**Young's modulus and transverse speed of sound of crystals of four elements**

For 7 crystals of four elements, the Young's modulus and transverse speed of sound given below were obtained from MACE-MPA-0 calculations performed in MACE.

```
crystal      structure  Young's modulus (GPa)  transverse speed of sound (km/s)
Mg4HgSe2S3         R3m                     42                               2.1
ScInCu2S4       P222_1                     46                               2.0
NiAgPt2Si4          Pm                    119                               2.2
BaAl2SnO6           R3                    170                               3.4
NbVCS              R3m                    172                               3.3
Fe2Co6NiSi3     I4/mmm                    197                               3.1
SrTi2PbO6         Cmcm                    222                               3.6
```

With 222 GPa, SrTi2PbO6 shows the highest Young's modulus of the crystals listed, whereas Mg4HgSe2S3 shows the lowest Young's modulus, 42 GPa. Crystals with a higher Young's modulus tend to have a higher transverse speed of sound. The tendency does not hold for Fe2Co6NiSi3 relative to BaAl2SnO6: with 197 GPa against 170 GPa, Fe2Co6NiSi3 has the higher Young's modulus, but its transverse speed of sound of 3.1 km/s is lower than that of BaAl2SnO6, 3.4 km/s. The 3 crystals that contain sulfur have a mean Young's modulus of 87 GPa, the others one of 177 GPa.